Crystals of space group R-3m that contain nitrogen: Fermi velocity, density, volume per atom and density of states near the Fermi level

Table contents: Fermi velocity, density, volume per atom and density of states near the Fermi level of 11 crystals of space group R-3m that contain nitrogen, from PBEsol calculations performed with VASP 6.6.1.

```
crystal	mean Fermi velocity (×10⁵ m/s)	density (g/cm³)	volume per atom (Å³)	DOS within 0.2 eV of the Fermi level (states/eV per atom)
TiSnN2	2.925	6.705	12.05	0.173
Hf2AlN	5.186	10.701	15.44	0.333
VSnN2	4.620	6.971	11.77	0.362
TiNbN2	7.406	7.077	9.90	0.418
RuWN2	5.473	13.320	9.75	0.592
Sn2NO	6.528	7.382	15.04	0.448
CdSiN2	2.506	4.619	15.14	0.206
Ti2CN	6.121	5.266	9.60	0.324
TiCrN2	4.952	5.994	8.86	0.309
TiAlN2	5.075	4.829	8.84	0.323
Ga2PN	8.839	5.950	12.87	0.273
```

Crystals with a higher density tend to have a higher density of states near the Fermi level. Compared with TiAlN2, TiSnN2 has a higher density (6.705 g/cm³ against 4.829 g/cm³), while its density of states near the Fermi level is lower (0.173 states/eV per atom against 0.323 states/eV per atom).